**Mean nearest-neighbour distance and entropy at 298 K of crystals that contain phosphorus**

This brief covers 11 crystals that contain phosphorus. Their mean nearest-neighbour distance and entropy at 298 K were calculated with PBEsol, run in Quantum ESPRESSO 7.5.

```
crystal    structure  mean nearest-neighbour distance (Å)  entropy at 298 K (J/(K·mol of atoms))
AlIn2P3        I-4m2                                2.459                                     29
Sc4SbP3        Pm-3m                                2.703                                     27
Al4Sb3P        P-43m                                2.514                                     30
Sc4AsP3        Pm-3m                                2.645                                     25
Sc4Sb3P        Pm-3m                                2.841                                     34
Al4P3N         P-43m                                2.121                                     19
Li4Zn4PN3      P-43m                                2.177                                     21
ScP        rock salt                                2.623                                     23
YScP2O8        I-4m2                                1.663                                     15
NaCaP          P-62m                                2.883                                     30
K3P         P6_3/mmc                                3.253                                     45
```

The highest entropy at 298 K belongs to K3P and the lowest entropy at 298 K to YScP2O8. As a tendency, a larger mean nearest-neighbour distance goes with a higher entropy at 298 K.

For Sc4SbP3 and Al4Sb3P the order is different: Sc4SbP3 has the larger mean nearest-neighbour distance (2.703 Å versus 2.514 Å), while its entropy at 298 K (27 J/(K·mol of atoms)) is lower than that of Al4Sb3P (30 J/(K·mol of atoms)). Another exception is Sc4AsP3. Although it has a larger mean nearest-neighbour distance than AlIn2P3 (2.645 Å compared with 2.459 Å), its entropy at 298 K of 25 J/(K·mol of atoms) is lower than the 29 J/(K·mol of atoms) found for AlIn2P3.